For 10 crystals that contain tin, the effective electron mass and minimum direct gap were calculated with mBJ using VASP. The values are given below. The crystal structures had been relaxed beforehand with PBE, a different method from the one used here. The column with the mean atomic mass is derived from the formula, not from the calculated results.

\begin{tabular}{lrrr}
\hline
crystal & electron mass (mₑ) & mean atomic mass (u) & minimum direct gap (eV) \\
\hline
K2MgSnO4 (F-43m) & 0.6 & 35.7 & 4.3 \\
Si2GeSn3O12 (P1) & 0.7 & 37.6 & 4.5 \\
SiGeSn2O8 (Cmm2) & 0.3 & 38.8 & 2.9 \\
HfSi2SnO8 (I-4m2) & 0.5 & 40.1 & 4.2 \\
Ba2TiSnO6 (Fm-3m) & 0.5 & 53.7 & 3.1 \\
ZrHf2SnO8 (P-42m) & 1.9 & 57.9 & 5.2 \\
HfSnO4 (P2/c) & 0.6 & 60.2 & 4.8 \\
HfCd4SnO8 (P2/m) & 0.3 & 62.5 & 2.7 \\
TaInSn2O6 (P4/mmm) & 0.3 & 62.9 & 2.6 \\
Ti2SnPb3O9 (Cm) & 1.2 & 65.3 & 2.9 \\
\hline
\end{tabular}

The largest minimum direct gap in the table is found for ZrHf2SnO8 (5.2 eV), and the smallest minimum direct gap for TaInSn2O6 (2.6 eV). Effective electron mass and minimum direct gap follow each other loosely: the crystals with a larger effective electron mass are mostly those with a larger minimum direct gap. Exceptions exist, such as Ti2SnPb3O9 compared with K2MgSnO4. The effective electron mass of Ti2SnPb3O9 (1.2 mₑ) is larger than that of K2MgSnO4 (0.6 mₑ), but its minimum direct gap (2.9 eV) is smaller than 4.3 eV.